Calculated formation energy and mean nearest-neighbour distance of crystals of two elements

For 10 crystals of two elements, the table gives the formation energy and mean nearest-neighbour distance as we calculate them with LDA, using the unnamed code. We take the mean atomic mass from the formula, not from the calculations.

| crystal | structure | mean atomic mass (u) | formation energy (eV/atom) | mean nearest-neighbour distance (Å) |
|---|---|---|---|---|
| Te2S | Fmmm | 95.8 | 0.1036 | 2.720 |
| MgAl7 | R-3m | 26.6 | 0.0108 | 2.806 |
| ZnAl7 | R-3m | 31.8 | 0.0040 | 2.773 |
| WGe2 | I4/mmm | 109.7 | -0.0333 | 2.655 |
| TaC | P-62m | 96.5 | -0.1387 | 2.141 |
| CdTe | zinc blende | 120.0 | -0.3625 | 2.775 |
| HfNi5 | F-43m | 78.7 | -0.3687 | 2.425 |
| Al2Ir | P4/mmm | 82.1 | -0.6599 | 2.527 |
| FeSi | CsCl type | 42.0 | -0.7035 | 2.345 |
| BaO2 | I4/mmm | 56.4 | -2.2550 | 1.832 |

BaO2 gives the smallest mean nearest-neighbour distance we find in this table, 1.832 Å, while MgAl7 gives the largest mean nearest-neighbour distance, 2.806 Å. The mean nearest-neighbour distance tends to rise with the formation energy: where the formation energy is higher, the mean nearest-neighbour distance is mostly larger too. The tendency does not hold for TaC and Al2Ir. Although TaC has the higher formation energy of the two, -0.1387 eV/atom against -0.6599 eV/atom, its mean nearest-neighbour distance of 2.141 Å is smaller than the 2.527 Å of Al2Ir.